**Computed work function and density of states near the Fermi level for films with (110) faces**

These are calculated values, not measured ones: work function and density of states near the Fermi level for 9 films with (110) faces, computed with r2SCAN using GPAW. Before these calculations, the structures had been relaxed with PBEsol.

| crystal | crystal structure | film | work function (eV) | DOS within 0.2 eV of the Fermi level (states/eV per atom) |
|---|---|---|---|---|
| AlCu(110) | P4/mmm | 11.8 Å | 4.52 | 0.32 |
| HfRu(110) | CsCl type | 13.6 Å | 4.35 | 0.50 |
| Au(110) | bcc | 11.5 Å | 5.08 | 0.29 |
| TiCoCu2(110) | P4mm | 8.6 Å | 4.61 | 0.47 |
| BaHg(110) | CsCl type | 8.7 Å | 2.53 | 0.84 |
| NbC(110) | zinc blende | 5.1 Å | 3.84 | 0.58 |
| Cs(110) | fcc | 16.1 Å | 1.95 | 1.17 |
| Al(110) | – | 10 Å, Al at the surface | 4.01 | 0.48 |
| CuTe(110) | rock salt | 5.7 Å | 4.77 | 0.73 |

The work function and the density of states near the Fermi level tend to move in opposite directions in this table. The trend breaks for CuTe(110) and Al(110). Although CuTe(110) has the larger work function of the two (4.77 eV and 4.01 eV), its density of states near the Fermi level is higher, at 0.73 states/eV per atom against 0.48 states/eV per atom.